# Overview of mean nearest-neighbour distance, Young's modulus and elastic constant C12 for crystals of space group R3m

I've put the mean nearest-neighbour distance, Young's modulus and elastic constant C12 of 9 crystals of space group R3m into the table below. The figures come from PET-MAD-S 1.6 calculations run in UPET 0.3.1.

```
crystal,mean nearest-neighbour distance (Å),Young's modulus (GPa),C12 (GPa)
TiMoCN,2.119,335,188.83
Zr2HfNb2N5,2.231,294,133.76
ZrHf2Ti2N5,2.200,349,124.64
Al3Ga4As4N3,2.117,119,59.31
Zn3BeSeS3,2.261,96,49.95
GaAlP2,2.365,121,47.21
AlInAs2,2.500,80,42.33
Ga5As4P,2.425,104,37.75
Ge9Sn,2.478,82,35.87
```

- Of all the crystals here, TiMoCN has the highest elastic constant C12 (188.83 GPa) and Ge9Sn the lowest (35.87 GPa).
- The table suggests that the mean nearest-neighbour distance tends to be smaller in crystals whose elastic constant C12 is higher, at least as a rule.
- There are exceptions, such as Zr2HfNb2N5 compared with Al3Ga4As4N3. The elastic constant C12 is higher for Zr2HfNb2N5, at 133.76 GPa rather than 59.31 GPa, and yet the mean nearest-neighbour distance is larger, at 2.231 Å rather than 2.117 Å.